Computed net spin moment per atom and density of states near the Fermi level across crystals that contain manganese

This section collects net spin moment per atom and density of states near the Fermi level for 7 crystals that contain manganese. The values are results of LAK calculations carried out with VASP.

<table>
<tr><th>crystal</th><th>net moment per atom (μB)</th><th>DOS within 0.2 eV of the Fermi level (states/eV per atom)</th></tr>
<tr><td>Mn3Si (Cu3Au type)</td><td>2.7</td><td>1.0</td></tr>
<tr><td>Mn3Pt (Cu3Au type)</td><td>3.1</td><td>0.7</td></tr>
<tr><td>MnNi2Pt (C2/m)</td><td>1.4</td><td>0.7</td></tr>
<tr><td>NbMn2Al (Heusler)</td><td>1.4</td><td>0.6</td></tr>
<tr><td>Mn3GaN (Pm-3m)</td><td>2.3</td><td>0.4</td></tr>
<tr><td>MnCo2Si (Heusler)</td><td>1.3</td><td>0.3</td></tr>
<tr><td>LaMnO3 (cubic perovskite)</td><td>0.8</td><td>0.1</td></tr>
</table>

The density of states near the Fermi level and the net spin moment per atom tend to rise together: a higher density of states near the Fermi level usually comes with a larger net spin moment per atom. Against this trend, MnNi2Pt has a higher density of states near the Fermi level than Mn3GaN (0.7 states/eV per atom versus 0.4 states/eV per atom), and still the net spin moment per atom of MnNi2Pt is smaller: 1.4 μB against 2.3 μB. At the upper end of the net spin moment per atom column stands Mn3Pt with 3.1 μB. At the lower end stands LaMnO3 with 0.8 μB.